Table of gap between filled and empty levels and defect formation energy for point defects in crystals that contain selenium

Below are the gap between filled and empty levels and defect formation energy for 9 point defects in crystals that contain selenium. I obtained every value from PBEsol calculations run in CP2K.

```
crystal     crystal structure                                                                        defect  gap between filled and empty levels (eV)  defect formation energy (eV)
Sn3Te2Se                P-3m1                                   Sn vacancy (next to 6 Te), cell of 23 atoms                                      0.00                           0.7
RbLiSe                 P4/nmm                                                  Li vacancy, cell of 23 atoms                                      0.00                           2.9
Ge3TeSeS                   Cm                                              O interstitial, cell of 25 atoms                                      0.00                          -0.3
Sb2Se3                      –                             Sb vacancy (6-fold site), sheet, cell of 29 atoms                                      0.00                           2.7
Pb2SeS                   Pmmm  Se-on-S antisite, +0.75% biaxial strain in the (100) plane, cell of 32 atoms                                      0.03                           0.1
Sn2PbTe2Se               P3m1                            Pb-on-Sn antisite (next to 6 Te), cell of 24 atoms                                      0.14                          -0.1
Se                     P3_121                                              O interstitial, cell of 28 atoms                                      0.31                           0.1
Cd2TeSe                  C222  Cd-on-Te antisite, −3.6% biaxial strain in the (110) plane, cell of 32 atoms                                      0.56                           2.5
ZnCd3SeS3                P3m1                                     S vacancy (site 2 of 3), cell of 31 atoms                                      1.41                           2.8
```

I find the highest defect formation energy for the Li vacancy in RbLiSe, at 2.9 eV, and the lowest defect formation energy for the O interstitial in Ge3TeSeS, at -0.3 eV. I see no clear relation between gap between filled and empty levels and defect formation energy in this table.

All defects I consider are neutral. Their energies refer to atoms exchanged with the pure elements.